For 19 crystals that contain gallium, we calculate the volumes per atom with SevenNet-0+D3(BJ), running the calculations in SevenNet, and collect the results in the table below. The mean atomic mass is simple arithmetic on the formula, not an output of the calculations. Such calculations cannot tell whether all of these crystals can be made. A few of them exist only on paper.

| crystal | mean atomic mass (u) | volume per atom (Å³) |
|---|---|---|
| SrCa2Ga3Ge3H3 (R3) | 50 | 17.5 |
| Ga3InAs4 (Pm) | 78 | 24.2 |
| GaIn3As4 (P-43m) | 89 | 27.0 |
| GaInN2 (R3m) | 53 | 13.6 |
| Rb2AlGaO4 (F-43m) | 41 | 17.4 |
| AlGa2Sb3 (C222_1) | 89 | 29.0 |
| AlGa5P6 (P3m1) | 47 | 20.2 |
| GaAlAs2 (P-4m2) | 62 | 22.8 |
| GaS (R-3m) | 51 | 21.7 |
| Ga6In2Te3Se5 (P3m1) | 89 | 27.9 |
| Ga3AlN4 (P-43m) | 37 | 11.2 |
| AlGaIn2P4 (R3m) | 56 | 22.7 |
| AlGaIn2AsP3 (Pmm2) | 62 | 23.3 |
| GaN (rock salt) | 42 | 9.6 |
| GaCuS2 (P-4m2) | 49 | 18.3 |
| GaInO3 (Cm) | 47 | 12.3 |
| GaAl3N4 (I-42m) | 26 | 10.7 |
| GaIn2As3 (Cc) | 87 | 26.5 |
| Ga2SbAs (Pmc2_1) | 84 | 25.6 |

Where the volume per atom is larger, the mean atomic mass tends to be higher too. The trend does not hold for AlGa5P6 and GaInN2. The volume per atom of AlGa5P6 (20.2 Å³) exceeds that of GaInN2 (13.6 Å³), while the mean atomic mass of AlGa5P6 (47 u) is lower than the 53 u of GaInN2. On average, the volume per atom comes to 11.3 Å³ for the 4 crystals that contain nitrogen and to 22.4 Å³ for the rest. The volume per atom ranges from 9.6 Å³ for GaN up to 29.0 Å³ for AlGa2Sb3.